The table lists the elastic constant C13, Debye temperature and elastic constant C33 of 11 crystals of four elements, which we calculate with BEEF-vdW in VASP. Calculations of this kind do not show whether all of these crystals can be made, and some of them exist only on paper.

| crystal | C13 (GPa) | elastic Debye temperature (K) | C33 (GPa) |
|---|---|---|---|
| Mg2AlAgSe4 (I-42m) | 39.64 | 232.11 | 56.3 |
| AlGaIn2Sb4 (P-4m2) | 28.83 | 212.96 | 58.7 |
| MgSnPbTe3 (P3m1) | 27.59 | 190.35 | 60.5 |
| MgSnPbS3 (P3m1) | 40.31 | 275.53 | 96.7 |
| BaBiAsO6 (P312) | 41.01 | 326.20 | 98.3 |
| CaBiAsO6 (P312) | 41.95 | 395.60 | 107.1 |
| Ca6SiGeO2 (P4/mmm) | 23.62 | 485.04 | 121.1 |
| BaYSe2F (P4/mmm) | 14.86 | 273.82 | 135.2 |
| MgSn3C4N8 (R-3m) | 49.26 | 343.83 | 170.1 |
| GaBAsP (R3m) | 35.45 | 503.72 | 230.6 |
| Al4Co2RhRu (I4/mmm) | 113.72 | 579.18 | 333.3 |

Crystals with a higher elastic constant C33 mostly have a higher Debye temperature as well. MgSnPbTe3 and Mg2AlAgSe4 run against this tendency: MgSnPbTe3 has the higher elastic constant C33 of the two (60.5 GPa against 56.3 GPa), yet its Debye temperature, 190.35 K, is lower than that of Mg2AlAgSe4, 232.11 K.